The table lists the distance to the site's neighbours, change in volume per atom and density of states near the Fermi level of 8 point defects in crystals that contain cobalt, all calculated with PBE in VASP.

| crystal | crystal structure | defect | mean distance to neighbours (Å) | change in volume (%) | DOS within 0.4 eV of the Fermi level (states/eV per atom) |
|---|---|---|---|---|---|
| Co2Ag | CdI2 type | 25% Au | 2.8108 | 9.6 | 0.97 |
| MnCoSb | half-Heusler | Ag-doped, cell of 24 atoms | 2.6936 | 3.8 | 0.59 |
| CoNiSi2 | Pmm2 | 25% Zn | 2.4899 | 3.0 | 0.34 |
| Co | fcc | Au-doped, cell of 27 atoms | 2.5795 | 2.5 | 1.11 |
| TaCo2 | cubic Laves | Zn-doped, cell of 24 atoms | 2.4079 | 0.9 | 1.39 |
| CoNiPt2Si4 | Pm | 25% Ag, +0.5% biaxial strain in the (001) plane | 2.6789 | 0.7 | 0.31 |
| Al5CoAg2 | P-3m1 | Ge-doped, cell of 32 atoms | 2.8986 | 0.5 | 0.44 |
| Al5Co2 | C2/m | 12.5% Fe | 2.6605 | 0.0 | 0.43 |

At 2.8986 Å, the distance to the site's neighbours of Ge-doped Al5CoAg2 is the largest in the set. That of Zn-doped TaCo2, 2.4079 Å, is the smallest. In this table, the density of states near the Fermi level and the distance to the site's neighbours show no clear relation.